Data brief: minimum direct gap and formation energy of crystals that contain potassium

Calculations with PBE in Quantum ESPRESSO gave the minimum direct gap and formation energy of 11 crystals that contain potassium, which are listed in the table.

```
crystal    structure  minimum direct gap (eV)  formation energy (eV/atom)
K2TaNbO6       Fm-3m                     1.81                      -2.592
KNbO3           P4mm                     2.47                      -2.535
K2NaNb3O9       P3m1                     2.64                      -2.504
KBaI3           Pnma                     3.89                      -1.796
K4NaAgCl6       Cmmm                     3.51                      -1.680
KScTeS           R3m                     1.32                      -1.485
KNa2SbCl6       P4/m                     1.27                      -1.365
RbKBi2O4          C2                     2.05                      -1.350
KS             P-62m                     1.78                      -0.951
K2AgBi          Cmcm                     0.92                      -0.344
KLiSnN2        P-4m2                     0.66                      -0.040
```

The minimum direct gap was largest for KBaI3, with 3.89 eV, and smallest for KLiSnN2, with 0.66 eV. Crystals with a larger minimum direct gap mostly had a lower formation energy. Against this, K4NaAgCl6 had a larger minimum direct gap than K2TaNbO6 (3.51 eV and 1.81 eV), while its formation energy was higher (-1.680 eV/atom and -2.592 eV/atom). KBaI3 and KNbO3 did not follow the tendency either. Although KBaI3 had the larger minimum direct gap, 3.89 eV to 2.47 eV, its formation energy of -1.796 eV/atom was higher than the -2.535 eV/atom found for KNbO3. With an almost equal minimum direct gap, at 1.81 eV and 1.78 eV, K2TaNbO6 and KS still differed in the formation energy, at -2.592 eV/atom and -0.951 eV/atom.